**Crystals that contain molybdenum: calculated band gaps**

This table gives the band gaps for 8 crystals that contain molybdenum. The values come from calculations with PBE+SOC, done in GPAW. The structures used here come from an earlier relaxation with rev-vdW-DF2. The mean atomic mass depends only on the formula, not on the calculations.

| crystal | mean atomic mass (u) | band gap (eV) |
|---|---|---|
| WMoTe4 (P-6m2) | 132 | 0.48 |
| WMo3Te8 (P-6m2) | 124 | 0.51 |
| TaMo3Te8 (P-6m2) | 124 | 0.00 |
| NbMo3Te8 (P-6m2) | 117 | 0.00 |
| MoTeSe (P-3m1) | 101 | 0.45 |
| NbMoSe3S (P3m1) | 76 | 0.00 |
| Zr2MoSnS8 (P3m1) | 54 | 0.00 |
| MoS2 (P6_3/mmc) | 53 | 0.88 |

The data give no clear trend between the mean atomic mass and the band gap.